### Crystals of the CdI2 type: basal-plane Drude plasma energy, lattice parameter c, Fermi velocity and c-axis product of resistivity and mean free path

The table below lists the basal-plane Drude plasma energy, lattice parameter c, Fermi velocity and c-axis product of resistivity and mean free path of 8 crystals of the CdI2 type, all calculated with PBEsol in GPAW 26.7.0.

| crystal | basal-plane Drude plasma energy (eV) | c (Å) | mean Fermi velocity (×10⁵ m/s) | c-axis product of resistivity and mean free path (×10⁻¹⁶ Ω m²) |
|---|---|---|---|---|
| TiW2 | 6.2 | 2.74 | 3.77 | 7.293 |
| TaW2 | 7.3 | 2.77 | 7.77 | 8.483 |
| V2B | 4.8 | 4.55 | 3.04 | 13.877 |
| Ta2B | 5.4 | 5.00 | 4.02 | 11.769 |
| Ta2Ge | 4.1 | 5.70 | 3.90 | 18.745 |
| RhRu2 | 9.6 | 6.54 | 5.46 | 6.968 |
| IrRu2 | 9.9 | 6.56 | 6.03 | 5.723 |
| PtRu2 | 8.8 | 6.64 | 5.21 | 8.174 |

There is a general tendency for the basal-plane Drude plasma energy to be higher where the Fermi velocity is higher. One exception concerns TaW2 and RhRu2. The Fermi velocity is higher for TaW2 (7.77 ×10⁵ m/s) than for RhRu2 (5.46 ×10⁵ m/s), while the basal-plane Drude plasma energy of TaW2, at 7.3 eV, is lower than that of RhRu2, at 9.6 eV. Looking at the Fermi velocity, the two ends of the range are TaW2 at 7.77 ×10⁵ m/s and V2B at 3.04 ×10⁵ m/s.